**Density and mean nearest-neighbour distance of crystals that contain iron**

For this table I ran SevenNet 0.13.0 with SevenNet-0 on 7 crystals that contain iron and took their density and mean nearest-neighbour distance from the output. Keep in mind that the mean atomic mass is not a computed result. It is fixed by the composition.

| crystal | density (g/cm³) | mean nearest-neighbour distance (Å) | mean atomic mass (u) |
|---|---|---|---|
| FeMo3N4 (P2/m) | 8.351 | 2.147 | 50 |
| Fe4Si3Sn (R3) | 7.046 | 2.340 | 53 |
| FeGe (P2_13) | 8.410 | 2.386 | 64 |
| FeCo2Ni (P4/mmm) | 9.505 | 2.397 | 58 |
| Ti2GaFe3 (P6_3/mmc) | 6.973 | 2.511 | 55 |
| LuFe2 (cubic Laves) | 10.372 | 2.677 | 96 |
| FePt (I4_1/amd) | 14.985 | 2.684 | 125 |

The mean nearest-neighbour distance ranges from 2.147 Å for FeMo3N4 up to 2.684 Å for FePt. Where the mean atomic mass is higher, the mean nearest-neighbour distance is mostly larger as well. I'd point out FeGe and Ti2GaFe3 as a counterexample. FeGe has a mean atomic mass of 64 u and Ti2GaFe3 one of 55 u, while their mean nearest-neighbour distances are 2.386 Å and 2.511 Å, so the mean nearest-neighbour distance of FeGe is smaller.